For 10 crystals of space group Fmm2 that contain nitrogen, the table gives Young's modulus and lattice parameter a as calculated with PET-OMat-S in UPET.

| crystal | Young's modulus (GPa) | a (Å) |
|---|---|---|
| Cr2WMoN4 | 378.1 | 5.4940 |
| TaV7N8 | 602.7 | 5.5472 |
| TaW7N8 | 381.3 | 5.7440 |
| Y2Sc4GaInN8 | 237.4 | 6.5786 |
| Al2B2P3N | 205.5 | 6.5846 |
| Al2Ga2PN3 | 210.3 | 6.7008 |
| In8AsN7 | 122.1 | 7.3303 |
| Ga3InAs2N2 | 107.4 | 7.3345 |
| Al2Ga2P3N | 137.6 | 7.4296 |
| GaIn3As2N2 | 86.9 | 7.6376 |

The lattice parameter a ranges from 5.4940 Å for Cr2WMoN4 to 7.6376 Å for GaIn3As2N2. A larger lattice parameter a tends to go with a lower Young's modulus. One exception is TaV7N8. Its lattice parameter a is larger than that of Cr2WMoN4, 5.5472 Å against 5.4940 Å, but its Young's modulus is higher, 602.7 GPa against 378.1 GPa. These results say nothing about whether every crystal listed can be made. Some of them exist only on paper.